# Calculated effective hole mass and formation energy of crystals that contain oxygen

Using CP2K and PBE, we obtained the effective hole mass and formation energy of 16 crystals that contain oxygen, listed in the table that follows.

```
crystal           structure  hole mass (mₑ)  formation energy (eV/atom)
TaVO5                P2_1/m             2.4                       -2.59
LaYH2O4                  Pm             2.2                       -2.59
Ta2Pb4O9              P-3m1             1.7                       -1.88
Sr2TiPbO6             Fm-3m             1.2                       -2.36
CaZrO3                 Pnma             0.9                       -3.30
CsAgO                  Cmcm             0.8                       -0.75
ZrSnO3     cubic perovskite             0.4                       -2.32
SrTi2PbO6            Pmn2_1             1.1                       -2.72
Ti2VAlO8                I-4             2.1                       -2.66
ZrHfGe2O8               I-4             2.6                       -2.53
LuGaO3             P6_3/mmc             1.2                       -2.28
LiTa2AgO6              Cmmm             1.0                       -2.38
ScInO3                 R-3c             0.8                       -2.40
ZrHfPb2O6              I4/m             0.8                       -2.55
LaLuAl2O6               R32             1.0                       -3.21
HfTiPb2O6            P4/mmm             0.4                       -2.43
```

We find no clear relation between the effective hole mass and the formation energy in this table.